### Films that contain oxygen and their calculated ionisation energy, electron affinity and maximum atomic spin moment

We consider 10 films that contain oxygen. Their ionisation energy, electron affinity and maximum atomic spin moment, given in the table, are results of HSE06 calculations carried out in the unnamed code. All structures entered the calculations in the form obtained from an earlier relaxation with PBEsol.

```
crystal,crystal structure,film,ionisation energy (eV),electron affinity (eV),max. spin moment of an atom (μB)
Ba2CuP2Se2O6(001),–,"13 Å, Se at the surface",6.46,6.33,0.73
Ba2CuP2S2O6(001),–,"13 Å, S at the surface",7.15,5.81,0.76
TaCrO4(100),Pmn2_1,9.1 Å,6.65,3.87,2.38
MoO2(111),–,"8 Å, O at the surface",5.99,3.59,1.44
Sr2Fe2Se2OF2(100),I4/mmm,4.0 Å,5.11,3.28,3.47
Ba2CuP2O8(001),–,"13 Å, O at the surface",6.71,3.04,0.77
HfVO4(001),P2_1,5.0 Å,4.60,2.55,0.83
Li2VAlO4(100),Pmmn,10.1 Å,4.38,1.40,1.47
Gd2O3(11-20),P-3m1,5.6 Å,4.35,1.33,6.93
GdNbO4(101),I4_1/a,14.2 Å,6.32,1.15,6.95
```

The maximum atomic spin moment ranges from 0.73 μB for Ba2CuP2Se2O6(001) to 6.95 μB for GdNbO4(101). The electron affinity and the maximum atomic spin moment tend to move in opposite directions: where the electron affinity is larger, the maximum atomic spin moment is mostly smaller.

The tendency does not hold in every case. Compare TaCrO4(100) and Ba2CuP2O8(001): the former has the larger electron affinity (3.87 eV against 3.04 eV), but its maximum atomic spin moment is larger (2.38 μB against 0.77 μB). For the 3 crystals that contain phosphorus, the mean maximum atomic spin moment amounts to 0.75 μB, compared with 3.35 μB for the remainder of the table.